Using VASP 6.6.1 at the r2SCAN+rVV10 level, we obtained the maximum atomic spin moment and gap between filled and empty levels of 9 point defects in crystals that contain lithium, as listed below. Structural relaxation had been carried out beforehand with PBEsol.

```
crystal	crystal structure	defect	max. spin moment of an atom (μB)	gap between filled and empty levels (eV)
LiTaO3	Cmcm	Sn-doped, cell of 30 atoms	0.66	0.55
LiAlO2	P4_12_12	Al vacancy, cell of 31 atoms	0.57	0.64
LiAgCl2	R3m	Te-doped, cell of 28 atoms	0.38	0.00
LiBO2	P2_1/c	Li vacancy, cell of 31 atoms	0.31	0.00
Li2O	antifluorite	Li vacancy, cell of 47 atoms	0.08	0.00
LiAlH4	P-43m	Cd-doped, cell of 48 atoms	0.07	0.00
Li6MgF8	Fm-3m	F vacancy (5-fold site), cell of 29 atoms	0.07	1.23
LiH	R-3m	H vacancy, −2.4% biaxial strain in the (111) plane, cell of 53 atoms	0.03	1.19
Na3Li3I2Cl4	P2/m	Cl vacancy (site 2 of 2), cell of 23 atoms	0.02	0.36
```

For these crystals, knowing the gap between filled and empty levels gives little indication of the maximum atomic spin moment.